### Crystals of two elements: volume per atom, density and Fermi velocity

For 8 crystals of two elements, the volume per atom, density and Fermi velocity were calculated with PBEsol, using SIESTA 5.4.2. The results are given in the following table.

| crystal | structure | volume per atom (Å³) | density (g/cm³) | mean Fermi velocity (×10⁵ m/s) |
|---|---|---|---|---|
| HgPb | WC type | 26.3 | 12.878 | 12.482 |
| Co3Cu | P4/mmm | 10.7 | 9.344 | 2.896 |
| In2Bi | P6/mmm | 28.5 | 8.510 | 9.844 |
| AlCu3 | P4/mmm | 12.0 | 7.531 | 10.191 |
| SbO2 | fluorite | 12.4 | 6.859 | 3.730 |
| Li3Au | Fm-3m | 14.9 | 6.087 | 7.343 |
| Si3C | R3m | 14.4 | 2.771 | 7.904 |
| LiAl3 | Cu3Au type | 16.1 | 2.268 | 11.592 |

No clear relation between the Fermi velocity and the density was evident in this table.